**Calculated effective hole mass and density for crystals of space group P6_3/mmc**

This table lists the effective hole mass and density of 9 crystals of space group P6_3/mmc. The values were calculated with PBEsol in VASP.

```
crystal     hole mass (mₑ)  density (g/cm³)
Ba3SrTa2O9           2.516             6.79
CaHfO3               1.580             6.37
KMgBO3               1.249             3.08
K2LiAs               0.810             2.31
NaTaO2               0.630             9.05
GaCuS2               0.597             4.32
MgMoN2               0.408             6.44
LiGaC                0.354             4.06
ScIn3C3              0.177             6.65
```

Among these crystals, the density is highest for NaTaO2, with 9.05 g/cm³. It is lowest for K2LiAs, with 2.31 g/cm³. In this table, the effective hole mass and the density are not clearly related.